Using FLEUR with PBE, basal-plane product of resistivity and mean free path and c-axis Drude plasma energy were calculated for 18 crystals of two elements. The table gives the results. Structures used here were first relaxed at the PBEsol level.

```
crystal         basal-plane product of resistivity and mean free path (×10⁻¹⁶ Ω m²)  c-axis Drude plasma energy (eV)
MoP (WC type)                                                                12.567                              6.1
HfH2 (I4/mmm)                                                                19.157                              4.1
PtRu (P4/mmm)                                                                 3.952                              9.4
NiRu (R-3m)                                                                   4.449                              6.7
CuAu (P4/mmm)                                                                 8.440                              8.4
AlCu (WC type)                                                               13.190                              6.3
AlCu (P4/mmm)                                                                 9.427                              9.0
AlCu (R-3m)                                                                   6.699                              7.4
GaAg (WC type)                                                               10.503                              7.8
NbIr (P4/mmm)                                                                 5.561                              7.8
WC (WC type)                                                                 23.966                              3.2
RhIr (P4/mmm)                                                                 3.579                              9.8
CuIr (P4/mmm)                                                                 4.015                              6.2
ZnPt (P4/mmm)                                                                12.565                              8.9
AgPd (P4/mmm)                                                                 8.220                              6.5
TaAs (WC type)                                                               79.657                              2.3
AgAu (P4/mmm)                                                                 9.070                              8.4
TiH2 (I4/mmm)                                                                15.867                              3.3
```

Crystals with a higher c-axis Drude plasma energy mostly have a smaller basal-plane product of resistivity and mean free path, though not in every case. Compare ZnPt with CuIr. The c-axis Drude plasma energy of ZnPt is 8.9 eV, that of CuIr 6.2 eV, and yet the basal-plane product of resistivity and mean free path of ZnPt (12.565 ×10⁻¹⁶ Ω m²) is larger than that of CuIr (4.015 ×10⁻¹⁶ Ω m²).

Likewise for AlCu (P4/mmm) against NiRu: the c-axis Drude plasma energy of AlCu (P4/mmm) is higher, 9.0 eV against 6.7 eV, yet its basal-plane product of resistivity and mean free path is larger, 9.427 ×10⁻¹⁶ Ω m² against 4.449 ×10⁻¹⁶ Ω m². Of all entries, RhIr has the highest c-axis Drude plasma energy (9.8 eV) and TaAs the lowest (2.3 eV).